Below are the volume per atom, minimum optical phonon frequency and transverse speed of sound of 16 crystals of space group Pmm2, all calculated with PET-OMAD-S in UPET 0.3.1.

```
crystal     volume per atom (Å³)  min. optical phonon at Γ (cm⁻¹)  transverse speed of sound (km/s)
MgZn5Te6                    28.8                               34                               1.9
Ga3InSb4                    30.0                               40                               2.1
AgIrRu2                     14.2                               43                               2.6
Al4SbAs2N                   20.1                               54                               2.8
TiTa2NbSi4                  15.4                               59                               2.9
GaCu6Pb                     13.4                               68                               1.9
LiScTeS                     21.7                               80                               2.9
PtIrW2                      14.9                               89                               2.7
GaCu6Sn                     12.9                               90                               2.2
InBAsP                      18.6                               96                               2.8
GaCu6Ge                     12.1                               98                               2.3
HfTi3Si8                    14.4                               98                               4.3
WMoSiC                      12.7                              105                               2.8
Ti3VSi8                     13.6                              115                               4.7
Ta5WN6                      10.5                              117                               3.6
VWN2                         9.3                              200                               3.9
```

There is a tendency for a higher minimum optical phonon frequency to come with a higher transverse speed of sound. Compare GaCu6Ge with TiTa2NbSi4. The minimum optical phonon frequency of GaCu6Ge is higher (98 cm⁻¹ against 59 cm⁻¹), and still its transverse speed of sound of 2.3 km/s is lower than that of TiTa2NbSi4, which is 2.9 km/s.

Comparing GaCu6Sn with Al4SbAs2N also breaks the pattern. With 90 cm⁻¹, GaCu6Sn has the higher minimum optical phonon frequency of the two (against 54 cm⁻¹ for Al4SbAs2N), while its transverse speed of sound of 2.2 km/s is lower than the 2.8 km/s of Al4SbAs2N. The 3 crystals that contain titanium have a mean transverse speed of sound of 4.0 km/s, and the others one of 2.7 km/s. Whether all of these crystals can be made is not something these calculations tell us. Some are known only on paper.